# Computed effective electron mass, minimum direct gap and effective hole mass of sheets that contain sulfur

Listed below are 12 sheets that contain sulfur. For each, the effective electron mass, minimum direct gap and effective hole mass were calculated with LDA, using SIESTA. These calculations start from structures relaxed with r2SCAN+D3(BJ).

```
crystal           form  electron mass (mₑ)  minimum direct gap (eV)  hole mass (mₑ)
HfSeS         3 layers                 0.3                     0.58           0.175
SnSeS         2 layers                 0.3                     1.21           0.651
W2Se3S    single layer                 0.4                     1.66           0.454
ZrHfTiS6      2 layers                 0.5                     1.00           0.205
W4Se7S    single layer                 0.4                     1.63           0.459
WMoSe2S2      2 layers                 0.5                     1.47           1.206
ZrS2          5 layers                 0.5                     1.45           2.664
PtSn2S6   single layer                 0.7                     1.85           0.496
Sb4Se3S3  single layer                 0.2                     1.20           0.363
WMoSeS3       2 layers                 0.4                     1.37           1.103
Hf2Se3S   single layer                 0.3                     0.70           0.182
In2SeS    single layer                 0.2                     1.70           3.625
```

The minimum direct gap ranges from 0.58 eV for HfSeS to 1.85 eV for PtSn2S6. The effective hole mass and the minimum direct gap tend to rise together. Where the effective hole mass is larger, the minimum direct gap is mostly larger too.

ZrS2 and PtSn2S6 form an exception. The effective hole mass of ZrS2 is 2.664 mₑ, against 0.496 mₑ for PtSn2S6. The minimum direct gap of ZrS2 is 1.45 eV, which is smaller than the 1.85 eV of PtSn2S6. Another exception is the pair of WMoSeS3 and W2Se3S. WMoSeS3 has the larger effective hole mass, with 1.103 mₑ against 0.454 mₑ. Yet the minimum direct gap of WMoSeS3 is smaller, with 1.37 eV against 1.66 eV. Among the crystals, 3 contain hafnium. Their mean minimum direct gap is 0.76 eV, against 1.50 eV for the rest.